**Electron affinity, band gap and ionisation energy across single layers**

Using VASP with r2SCAN+D4, we calculated the electron affinity, band gap and ionisation energy of 18 single layers. The table summarises these values. Before these calculations, the structures were relaxed with a different method, r2SCAN+D3(BJ).

```
crystal	electron affinity (eV)	band gap (eV)	ionisation energy (eV)
Sb4Te3Se3	4.5	0.78	5.24
BiSb5Te9	4.2	0.93	5.14
BiSbTe2Se	4.3	0.95	5.30
As	3.8	1.05	4.90
BiSbTeSe2	4.7	1.14	5.79
In2Te5	3.9	1.36	5.21
AgNO2	5.1	1.37	6.48
In2S3	5.8	1.46	7.21
InSbS	3.4	2.16	5.55
InTeI	4.0	2.36	6.40
GaSe	3.5	2.57	6.06
CdI2	3.7	2.90	6.64
MgCdH4O4	1.2	3.21	4.41
SbBr3	3.8	3.35	7.14
Cd3Br4Cl2	3.6	4.12	7.74
CdCl2	3.7	4.70	8.36
LiHO	0.7	4.72	5.43
AlClO	1.3	6.96	8.22
```

For the electron affinity, the two extremes are In2S3, at 5.8 eV, and LiHO, at 0.7 eV. Crystals with a larger electron affinity mostly have a smaller band gap, although this is a tendency rather than a strict rule. An exception appears with In2S3 and BiSb5Te9. The band gap of In2S3 is larger (1.46 eV, against 0.93 eV for BiSb5Te9), even though In2S3 has the larger electron affinity (5.8 eV, against 4.2 eV). The 4 crystals that contain oxygen have a mean electron affinity of 2.1 eV, while the others have a mean of 4.1 eV.